**Point defects in crystals that contain zinc and their calculated maximum shift of a host atom, defect formation energy, outward shift of the neighbours and maximum gap near the Fermi level**

For 7 point defects in crystals that contain zinc, the following table gives the maximum shift of a host atom, defect formation energy, outward shift of the neighbours and maximum gap near the Fermi level as calculated with WC in SIESTA.

| crystal | crystal structure | defect | max. shift of a host atom (Å) | defect formation energy (eV) | mean outward shift of neighbours (Å) | max. gap near the Fermi level (eV) |
|---|---|---|---|---|---|---|
| MgZnO2 | P4/mmm | Mg-on-Zn antisite, −0.75% biaxial strain in the (001) plane, cell of 32 atoms | 0.03 | -2.67 | -0.02 | 1.978 |
| ZnGeCl6 | – | Ge-on-Zn antisite, sheet, cell of 32 atoms | 0.19 | 1.20 | 0.18 | 2.588 |
| Zn2SeS | Cm | Zn vacancy (site 1 of 6), cell of 35 atoms | 0.23 | 3.18 | -0.20 | 1.701 |
| Mg3Zn2CdO6 | P3m1 | Mg vacancy (site 2 of 3), cell of 35 atoms | 0.29 | 8.97 | 0.19 | 0.907 |
| Zn5TeC2 | P-62m | Zn vacancy (site 2 of 2), −2% biaxial strain in the (0001) plane, cell of 23 atoms | 0.42 | 2.18 | -0.01 | 0.335 |
| InGaZnO4 | R3m | Ga vacancy, cell of 27 atoms | 0.43 | 8.58 | 0.14 | 1.225 |
| Mg2ZnCdTe4 | Cm | Te vacancy (next to 3 Mg and 1 Zn), cell of 31 atoms | 0.79 | 3.24 | -0.25 | 1.302 |

Crystals with a larger maximum shift of a host atom tend to have a higher defect formation energy as well, though the relation is not strict. Compared with the Mg vacancy in Mg3Zn2CdO6, the Te vacancy in Mg2ZnCdTe4 has a larger maximum shift of a host atom, 0.79 Å against 0.29 Å, but a defect formation energy that is lower, 3.24 eV against 8.97 eV. The defect formation energy is highest for the Mg vacancy in Mg3Zn2CdO6, at 8.97 eV, and lowest for the Mg-on-Zn antisite in MgZnO2, at -2.67 eV. The defects are neutral, and their energies refer to atoms exchanged with the pure elements.